This entry collects Fermi velocity and density of states near the Fermi level of 15 crystals of two elements. We calculated everything with LDA+SOC, using Elk. The crystal structures were relaxed beforehand with PBEsol. The mean atomic mass doesn't depend on the calculations at all. It follows from the formula.

<table>
<tr><th>crystal</th><th>structure</th><th>mean atomic mass (u)</th><th>mean Fermi velocity (×10⁵ m/s)</th><th>DOS within 0.2 eV of the Fermi level (states/eV per atom)</th></tr>
<tr><td>YZn</td><td>CsCl type</td><td>77.14</td><td>2.769</td><td>1.19</td></tr>
<tr><td>BaSi</td><td>Cmcm</td><td>82.71</td><td>2.912</td><td>0.35</td></tr>
<tr><td>BaSn</td><td>Cmcm</td><td>128.02</td><td>3.250</td><td>0.41</td></tr>
<tr><td>HfRh</td><td>CsCl type</td><td>140.70</td><td>5.522</td><td>0.90</td></tr>
<tr><td>TaIr3</td><td>Cu3Au type</td><td>189.40</td><td>5.776</td><td>0.39</td></tr>
<tr><td>NbIr3</td><td>Cu3Au type</td><td>167.39</td><td>5.795</td><td>0.41</td></tr>
<tr><td>YB2</td><td>P6/mmm</td><td>36.84</td><td>5.954</td><td>0.33</td></tr>
<tr><td>MoP</td><td>WC type</td><td>63.46</td><td>6.261</td><td>0.39</td></tr>
<tr><td>YC2</td><td>P6/mmm</td><td>37.64</td><td>6.579</td><td>0.40</td></tr>
<tr><td>WP</td><td>WC type</td><td>107.41</td><td>6.684</td><td>0.38</td></tr>
<tr><td>LuBi</td><td>rock salt</td><td>191.97</td><td>6.893</td><td>0.19</td></tr>
<tr><td>Na3Au</td><td>Fm-3m</td><td>66.48</td><td>7.780</td><td>0.29</td></tr>
<tr><td>AlAg</td><td>WC type</td><td>67.43</td><td>9.541</td><td>0.25</td></tr>
<tr><td>ZrN</td><td>rock salt</td><td>52.62</td><td>10.234</td><td>0.33</td></tr>
<tr><td>ZnAg</td><td>P4/mmm</td><td>86.62</td><td>14.341</td><td>0.24</td></tr>
</table>

Fermi velocity and density of states near the Fermi level tend to move in opposite directions here: where the Fermi velocity is higher, the density of states near the Fermi level is mostly lower. Compare NbIr3 with BaSi: Fermi velocity is 5.795 ×10⁵ m/s and 2.912 ×10⁵ m/s, density of states near the Fermi level is 0.41 states/eV per atom and 0.35 states/eV per atom. So NbIr3 has the higher Fermi velocity but the higher density of states near the Fermi level. Of all crystals in the table, YZn has the highest density of states near the Fermi level (1.19 states/eV per atom) and LuBi the lowest density of states near the Fermi level (0.19 states/eV per atom).